PBEsol calculations with the unnamed plane-wave code were performed for 9 crystals that contain oxygen, and the resulting minimum optical phonon frequency, band gap and density are given in the table.

| crystal | structure | min. optical phonon at Γ (cm⁻¹) | band gap (eV) | density (g/cm³) |
|---|---|---|---|---|
| SrCaTi2O6 | Amm2 | -40.19 | 2.11 | 4.6 |
| NbBiO4 | Cmc2_1 | -87.08 | 2.31 | 7.4 |
| Sr3MgO | Pm-3m | 88.81 | 0.00 | 3.5 |
| LaHfNO2 | Pmma | -230.31 | 1.28 | 8.7 |
| Sr2ZrNbO6 | P4/mmm | -33.81 | 0.00 | 5.6 |
| BaW2O6 | C2/m | 80.81 | 1.21 | 7.4 |
| AlInCO | P3m1 | 123.21 | 0.00 | 5.0 |
| Si3CO8 | R3m | -206.90 | 5.09 | 2.0 |
| Y2CO | R-3m | 129.58 | 0.00 | 5.7 |

Crystals with a higher minimum optical phonon frequency tend to show a smaller band gap. One counterexample is found in NbBiO4, whose minimum optical phonon frequency is higher than that of LaHfNO2 (-87.08 cm⁻¹ against -230.31 cm⁻¹) while its band gap is larger (2.31 eV against 1.28 eV).

The occurrence of negative values among the tabulated phonon frequencies corresponds to imaginary modes, from which it is concluded that the structure is not stable in this form.